### Computed degree of spin polarisation near the Fermi level, density of states near the Fermi level and maximum atomic spin moment of crystals that contain cobalt

What you see in the table are the degree of spin polarisation near the Fermi level, density of states near the Fermi level and maximum atomic spin moment of 15 crystals that contain cobalt, calculated with PBE using FLEUR. Unlike the other columns, the mean atomic mass is fixed by the formula alone.

```
crystal             degree of spin polarisation (%)  DOS within 0.2 eV of the Fermi level (states/eV per atom)  mean atomic mass (u)  max. spin moment of an atom (μB)
MnCoCu3Pd3 (P-4m2)                            70.58                                                        1.0                    78                               4.0
FeCo7 (Pmm2)                                  64.85                                                        1.0                    59                               2.5
Co2NiRh (Pmm2)                                43.23                                                        1.0                    70                               1.9
CoNi6Pt (P4/mmm)                              72.77                                                        1.5                    76                               1.9
Co3Pd (C2/m)                                  72.60                                                        1.0                    71                               1.8
CoNi2Pt (C2/m)                                72.21                                                        1.3                    93                               1.8
Co2Au (I4/mmm)                                67.04                                                        0.9                   105                               1.8
Co2Cu3 (R-3m)                                 60.81                                                        0.9                    62                               1.7
Co2Ir (I4/mmm)                                11.59                                                        1.4                   103                               1.6
CoNi2Ru (C2/m)                                20.16                                                        1.5                    69                               1.5
Co2RuSi (Heusler)                             51.44                                                        1.1                    62                               1.4
Co3AgW2 (R-3m)                                29.90                                                        1.6                   109                               1.4
Al5Co3Ru2 (P-6m2)                             13.35                                                        0.8                    51                               1.1
TiAl3Co2 (P-3m1)                              13.32                                                        0.9                    41                               0.6
TiAlCoAg (P4mm)                               24.90                                                        0.8                    60                               0.5
```

The maximum atomic spin moment and the degree of spin polarisation near the Fermi level mostly go up together here. Where the maximum atomic spin moment is larger, the degree of spin polarisation near the Fermi level is usually higher too. One pair that breaks the pattern is FeCo7 and Co3Pd. The maximum atomic spin moment of FeCo7 is 2.5 μB and that of Co3Pd is 1.8 μB, yet the degree of spin polarisation near the Fermi level of FeCo7, 64.85 %, is lower than the 72.60 % of Co3Pd.

The degree of spin polarisation near the Fermi level spans from 11.59 % for Co2Ir up to 72.77 % for CoNi6Pt. Group the crystals into those that contain aluminium, 3 of them, and the others. The mean degree of spin polarisation near the Fermi level is 17.19 % for the first group and 53.10 % for the second.